### Calculated Poisson's ratio and mean nearest-neighbour distance of crystals that contain platinum

Listed here are 10 crystals that contain platinum together with their Poisson's ratio and mean nearest-neighbour distance. The calculations used PET-OMat-S+D3(BJ) as implemented in UPET 0.3.1.

| crystal | Poisson's ratio | mean nearest-neighbour distance (Å) |
|---|---|---|
| ZrPtGe (half-Heusler) | 0.3343 | 2.6610 |
| Zr4HfPtS12 (C2/m) | 0.2722 | 2.4975 |
| PtSnSe2S2 (C2/m) | 0.2596 | 2.4864 |
| PtSnS4 (P3m1) | 0.2507 | 2.4826 |
| PtSnSe2S2 (Pm) | 0.2580 | 2.4789 |
| ZrHf2PtS8 (P-1) | 0.2382 | 2.4736 |
| HfPtS4 (P3m1) | 0.2448 | 2.4618 |
| PtSnS4 (C2/m) | 0.2485 | 2.4495 |
| HfPtS4 (C2/m) | 0.2536 | 2.4415 |
| Pt4SeS7 (P3m1) | 0.2049 | 2.3992 |

Crystals with a larger mean nearest-neighbour distance mostly have a higher Poisson's ratio as well. Compare ZrHf2PtS8 with HfPtS4 (C2/m). ZrHf2PtS8 has the larger mean nearest-neighbour distance, 2.4736 Å against 2.4415 Å, and still its Poisson's ratio of 0.2382 is lower than the 0.2536 of HfPtS4 (C2/m).